Here we look at 16 crystals that contain silicon. For each one, the phonon-limited resistivity at 300 K and mean nearest-neighbour distance were calculated with r2SCAN, using the unnamed plane-wave code.

```
crystal    structure  resistivity from phonons at 300 K (μΩ cm)  mean nearest-neighbour distance (Å)
TaMo2SiC4       P3m1                                       49.0                                 1.99
PtSi2           Pnnm                                       27.2                                 2.39
Zr4AlSiN2      P-6m2                                       37.4                                 2.43
Ti2VSi2       P4/mbm                                       21.8                                 2.45
Ti2WSi2       P4/mbm                                       31.6                                 2.47
VSi2          P6_422                                       50.4                                 2.47
Nb2PtSi2        Immm                                       26.6                                 2.48
WMoSiGe         P3m1                                       18.2                                 2.52
TiNb2Si6        C222                                       16.2                                 2.56
Sc2AlSi2        Immm                                       19.3                                 2.58
HfTiSi3Ge         C2                                       13.2                                 2.61
TaSiAs        P4/nmm                                       42.0                                 2.61
WMoSi2Ge2       Cmmm                                       16.0                                 2.62
ZrTa3Si2        Fmm2                                       33.3                                 2.63
Ti3Si           Pmmn                                       67.9                                 2.68
SiTe2      CdI2 type                                      102.0                                 2.72
```

The highest phonon-limited resistivity at 300 K in this table is that of SiTe2, 102.0 μΩ cm, while the lowest is that of HfTiSi3Ge, 13.2 μΩ cm. Sorting the table by phonon-limited resistivity at 300 K does not put the mean nearest-neighbour distance into any recognisable order.